### Table of effective hole mass, formation energy and band gap for crystals of space group Cmc2_1

Here we give the effective hole mass, formation energy and band gap of 12 crystals of space group Cmc2_1. The values come from PBEsol calculations in Quantum ESPRESSO 7.5.

| crystal | hole mass (mₑ) | formation energy (eV/atom) | band gap (eV) |
|---|---|---|---|
| Zn3Se2S | 0.3 | −0.711 | 1.6 |
| MgZnCd2O4 | 0.4 | −1.532 | 0.5 |
| Al3As2N | 0.5 | −0.668 | 1.5 |
| Ga3P2N | 0.5 | −0.384 | 1.5 |
| Na2Se3 | 0.5 | −0.648 | 0.5 |
| Si2As2O | 0.6 | −0.692 | 1.0 |
| Si2P2O | 0.7 | −0.812 | 1.2 |
| Li2SnS3 | 0.7 | −0.914 | 2.2 |
| MgZn3O4 | 0.7 | −1.776 | 1.3 |
| Zr3N2O3 | 1.8 | −2.681 | 2.8 |
| BaSrSnO4 | 2.0 | −2.424 | 2.8 |
| Si2N2O | 2.4 | −1.766 | 5.0 |

The effective hole mass is largest for Si2N2O (2.4 mₑ) and smallest for Zn3Se2S (0.3 mₑ). The table shows a trend. When the formation energy is higher, the effective hole mass is mostly smaller.

Compare Si2As2O and MgZnCd2O4: formation energy −0.692 eV/atom and −1.532 eV/atom, effective hole mass 0.6 mₑ and 0.4 mₑ. Here the crystal with the higher formation energy has the larger effective hole mass, against the trend. The effective hole mass averages 1.2 mₑ over the 7 crystals that contain oxygen. Over the other crystals it averages 0.5 mₑ.